Crystals of space group C2/m that contain oxygen compared by band gaps

The table lists the band gaps of 17 crystals of space group C2/m that contain oxygen, calculated with LAK in VASP. Prior to these calculations, each structure was relaxed using PBE. No calculation is needed for the mean atomic mass, which the formula fixes.

| crystal | mean atomic mass (u) | band gap (eV) |
|---|---|---|
| Li2O3 | 12 | 0.0 |
| MnFeS2O8 | 25 | 1.3 |
| NaFeO2 | 28 | 1.4 |
| V2Zn2O7 | 31 | 2.6 |
| Zn2As2O7 | 36 | 2.5 |
| Fe2PbAs2H2O10 | 37 | 1.3 |
| NaTi2BiO6 | 42 | 3.3 |
| TaVO5 | 45 | 2.0 |
| TaFeO4 | 50 | 1.8 |
| LuScO3 | 54 | 4.5 |
| Sr2SnPbO6 | 60 | 1.3 |
| HfRuSn2O6 | 61 | 0.0 |
| Sr2HfTaO6 | 63 | 0.0 |
| La3Re2O10 | 63 | 0.5 |
| Hf2In2O7 | 64 | 3.2 |
| Co2TeO | 65 | 0.0 |
| Sr2HfPbO6 | 66 | 2.6 |

For these crystals, knowing the band gap says little about the mean atomic mass.